# Calculated values for crystals of three elements: maximum zone-centre phonon frequency without LO shift, volume per atom and density

Collected below are the maximum zone-centre phonon frequency without LO shift, volume per atom and density of 12 crystals of three elements, obtained from PBEsol calculations carried out with GPAW.

```
crystal,structure,"max. phonon at Γ, no LO shift (cm⁻¹)",volume per atom (Å³),density (g/cm³)
TlPbBr3,cubic perovskite,108.61,39.4,5.5
GeSnTe2,Pm,124.26,28.9,6.4
InNiSn,half-Heusler,182.22,19.2,8.4
Mg2CdBi2,P-3m1,203.44,28.1,6.8
Cs2HfS3,P2_1/m,350.33,28.5,5.2
CsCdF3,cubic perovskite,372.91,17.7,5.7
ZrHfS4,P-4m2,376.98,19.9,5.5
SrAl2Ga2,C2/m,390.99,21.4,4.4
PbZrO3,cubic perovskite,544.16,14.1,8.1
SnTeO4,Cmmm,654.87,13.2,6.5
TaInC2,P6_3mc,853.12,15.0,8.8
NaGaH4,P4_2/nmc,1846.03,12.2,2.2
```

The maximum zone-centre phonon frequency without LO shift ranges from 108.61 cm⁻¹ for TlPbBr3 to 1846.03 cm⁻¹ for NaGaH4. A larger volume per atom generally goes along with a lower maximum zone-centre phonon frequency without LO shift in this table. Counter to this trend, the volume per atom of Cs2HfS3 (28.5 Å³) is larger than that of InNiSn (19.2 Å³), and yet the maximum zone-centre phonon frequency without LO shift of Cs2HfS3 (350.33 cm⁻¹) is higher than that of InNiSn (182.22 cm⁻¹).